### Minimum direct gap and mean nearest-neighbour distance in crystals that contain selenium

The table below lists the minimum direct gap and mean nearest-neighbour distance of 6 crystals that contain selenium. I calculated all values with PBE+D2 in Quantum ESPRESSO 7.5.

| crystal | structure | minimum direct gap (eV) | mean nearest-neighbour distance (Å) |
|---|---|---|---|
| Li2Se | antifluorite | 3.4 | 2.59 |
| MoSe2 | P6_3/mmc | 1.4 | 2.54 |
| Al4TeSe2S | P3m1 | 1.3 | 2.47 |
| MoTeSe | P-3m1 | 1.2 | 2.61 |
| ZrCdSeC | P3m1 | 1.1 | 2.22 |
| Sc2Ge2Se5 | P-3m1 | 0.7 | 2.70 |

Knowing the minimum direct gap of a crystal in this table does not help much in guessing its mean nearest-neighbour distance. Of all the crystals in the table, Li2Se has the largest minimum direct gap, 3.4 eV. The smallest minimum direct gap, 0.7 eV, belongs to Sc2Ge2Se5.